For this sheet I ran WC calculations in GPAW 26.7.0 on 10 crystals that contain gallium. The table gives the resulting effective hole mass, band gap and effective electron mass. The geometries come from a prior relaxation with PBE. The column of mean atomic mass needs no calculation, since the formula determines it. Whether all of these crystals can be made is not something these calculations show, and some exist only on paper.

| crystal | hole mass (mₑ) | band gap (eV) | mean atomic mass (u) | electron mass (mₑ) |
|---|---|---|---|---|
| YGa2B3N6 (P3m1) | 0.588 | 0.872 | 28.74 | 1.82 |
| Al2Ga3InN6 (Cm) | 0.581 | 1.663 | 38.50 | 0.18 |
| Na2LiGa3Se3S3 (P31c) | 0.455 | 0.904 | 49.60 | 0.42 |
| AlGa2InP4 (Cm) | 0.256 | 1.151 | 50.64 | 0.22 |
| Ga3InP4 (Cm) | 0.202 | 0.850 | 55.99 | 0.10 |
| Al3GaB2As6 (Cm) | 0.196 | 0.303 | 51.82 | 0.21 |
| Ga4InP5 (Imm2) | 0.187 | 1.118 | 54.86 | 0.08 |
| Al4Ga3As6P (Cm) | 0.167 | 1.101 | 56.97 | 0.08 |
| AlGa2In3AsP5 (P1) | 0.145 | 0.621 | 61.72 | 0.07 |
| AlGaBSb3 (C222_1) | 0.108 | 0.459 | 78.80 | 0.07 |

Of the crystals in the table, 3 contain boron. Their mean effective electron mass is 0.70 mₑ, against 0.16 mₑ for the remaining ones. Crystals with a larger effective electron mass mostly have a lower mean atomic mass. One counterexample is AlGa2InP4 compared with Al2Ga3InN6. Its effective electron mass is larger (0.22 mₑ versus 0.18 mₑ), while its mean atomic mass is higher (50.64 u versus 38.50 u).